## Calculated density and volume per atom for crystals that contain niobium

For this table we calculated the density and volume per atom of 11 crystals that contain niobium, using PBE as implemented in the unnamed plane-wave code. No calculation was needed for the mean atomic mass, because it is set by the formula of each crystal.

```
crystal          structure  density (g/cm³)  mean atomic mass (u)  volume per atom (Å³)
ZrNb2N3               R-3m              7.9                  53.2                  11.2
YNbN3               P4/mbm              5.9                  44.8                  12.5
NbTe             CsCl type              9.1                 110.3                  20.1
TaNbSb3   cubic perovskite              7.2                 127.8                  29.6
NbRu                  P2/m             10.1                  97.0                  16.0
Nb2SiO2           P6_3/mmc              5.4                  49.2                  15.1
LiNbO3                 R3c              4.5                  29.6                  10.9
NbAl4N3              Im-3m              4.2                  30.4                  12.1
NbCl                P4/nmm              5.8                  64.2                  18.5
NbC2                I4/mmm              4.5                  39.0                  14.3
NbMo3Te8             P-6m2              7.0                 116.8                  27.9
```

Looking at mean atomic mass and density side by side, most crystals with a higher mean atomic mass also show a higher density. One exception is TaNbSb3. Its mean atomic mass is higher than that of NbRu (127.8 u against 97.0 u), yet its density is lower (7.2 g/cm³ against 10.1 g/cm³). Although its atoms are heavier, TaNbSb3 is the less dense of the two because they take up more room, 29.6 Å³ per atom against 16.0 Å³ for NbRu. Among the crystals in the table, NbRu has the highest density at 10.1 g/cm³, and NbAl4N3 has the lowest at 4.2 g/cm³.